The mean nearest-neighbour distance and surface energy of 19 films with (001) faces were calculated with PET-OMat-S in UPET and are gathered in the table that follows.

| crystal | crystal structure | film | mean nearest-neighbour distance (Å) | surface energy (J/m²) |
|---|---|---|---|---|
| Ti2CrSi6(001) | C222 | 19.3 Å | 2.49 | 1.649 |
| LaTiGe2(001) | Cmcm | 6.2 Å | 2.74 | 1.167 |
| Hf2Ta3(001) | C2/m | 5.8 Å | 2.76 | 2.044 |
| PdBiSb(001) | P-1 | 12.6 Å | 2.78 | 0.257 |
| Ni3Pd2(001) | Immm | 6.6 Å | 2.49 | 1.593 |
| W2Mo(001) | I4/mmm | 18.9 Å | 2.70 | 3.899 |
| Al5Ag(001) | P2/m | 20.8 Å | 2.84 | 0.734 |
| YP(001) | rock salt | 16.8 Å | 2.80 | 0.722 |
| GaSb(001) | Pa-3 | 7.5 Å | 2.66 | 0.317 |
| Zr2Si3Ge(001) | C2/m | 22.3 Å | 2.59 | 1.353 |
| NaClO4(001) | Cmcm | 14.2 Å | 1.62 | 0.121 |
| PtMo(001) | Pmma | 19.7 Å | 2.74 | 2.023 |
| Sn(001) | I4_1/amd | 4.0 Å | 2.98 | 0.435 |
| BaMoS4(001) | I4_1/a | 12.2 Å | 2.36 | 0.117 |
| CsAgCl2(001) | Cmcm | 11.1 Å | 2.81 | 0.103 |
| MgSiO3(001) | C2/c | 4.9 Å | 1.71 | 1.034 |
| Na4SnS4(001) | P-42_1c | 10.4 Å | 2.60 | 0.339 |
| HfSi(001) | Pnma | 10.5 Å | 2.57 | 2.202 |
| NbC(001) | rock salt | 13.4 Å | 2.19 | 1.099 |

The highest surface energy in the set belongs to W2Mo(001) (3.899 J/m²), and the lowest belongs to CsAgCl2(001) (0.103 J/m²). Within this table there is no discernible connection between the mean nearest-neighbour distance and the surface energy. Separating out the 3 crystals that contain molybdenum gives a mean surface energy of 2.013 J/m² for that group and 0.948 J/m² for the remainder.